The values below are entropy at 298 K, Drude plasma energy and heat capacity at 300 K of 9 crystals of three elements, computed with PBEsol as implemented in VASP.

```
crystal            entropy at 298 K (J/(K·mol of atoms))  Drude plasma energy (eV)  isobaric heat capacity at 300 K (J/(K·mol of atoms))
AlNiCu2 (F-43m)                                    30.41                      7.89                                                 23.76
LiPd2Ge (Heusler)                                  33.16                      7.03                                                 23.69
Li2PdSb (F-43m)                                    30.64                      6.05                                                 23.23
TaSiGe (P4/nmm)                                    28.25                      5.52                                                 22.96
TaNbC2 (R-3m)                                      19.11                      7.30                                                 18.73
TiNb2C3 (Immm)                                     15.94                      6.13                                                 18.31
TiTaC2 (P4/mmm)                                    16.12                      6.25                                                 18.01
TaVN2 (P-6m2)                                      14.19                      3.00                                                 17.88
TaSiC2 (P-4m2)                                     17.00                      4.68                                                 16.88
```

The heat capacity at 300 K generally follows the Drude plasma energy: a higher Drude plasma energy mostly comes with a higher heat capacity at 300 K. Compare TiTaC2 and TaSiGe: the Drude plasma energy is 6.25 eV for TiTaC2 and 5.52 eV for TaSiGe, yet the heat capacity at 300 K of TiTaC2, 18.01 J/(K·mol of atoms), is lower than that of TaSiGe, 22.96 J/(K·mol of atoms). TaNbC2 and Li2PdSb also break the tendency: TaNbC2 has the higher Drude plasma energy, 7.30 eV compared with 6.05 eV, while its heat capacity at 300 K of 18.73 J/(K·mol of atoms) is lower than the 23.23 J/(K·mol of atoms) of Li2PdSb.